Calculated maximum atomic spin moment, volume per atom, density of states near the Fermi level and Fermi velocity are given below for 9 crystals that contain manganese. All values were obtained with PBEsol using Quantum ESPRESSO.

```
crystal                max. spin moment of an atom (μB)  volume per atom (Å³)  DOS within 0.2 eV of the Fermi level (states/eV per atom)  mean Fermi velocity (×10⁵ m/s)
MnAuSi (half-Heusler)                               3.7                  17.2                                                       0.20                           9.795
MnAlSbS (R3m)                                       4.1                  24.7                                                       0.19                           1.800
MnFeCoSn (F-43m)                                    2.8                  12.7                                                       0.86                           1.532
Mn2PBr (R-3m)                                       2.6                  16.3                                                       0.64                           2.567
MnCo (WC type)                                      0.9                  10.0                                                       1.28                           3.209
MnHgSi (half-Heusler)                               4.0                  19.3                                                       0.48                           5.396
MnAu2 (I4/mmm)                                      3.8                  16.0                                                       0.31                           8.133
MnNi2Pt (Pmmm)                                      3.2                  12.2                                                       1.39                           2.131
MnPd2Sb (Heusler)                                   3.9                  16.1                                                       0.42                           5.453
```

On the whole, the density of states near the Fermi level tends to be lower where the volume per atom is larger. Mn2PBr and MnAu2 run against this trend. The volume per atom of Mn2PBr is larger (16.3 Å³ versus 16.0 Å³), while its density of states near the Fermi level is higher (0.64 states/eV per atom versus 0.31 states/eV per atom).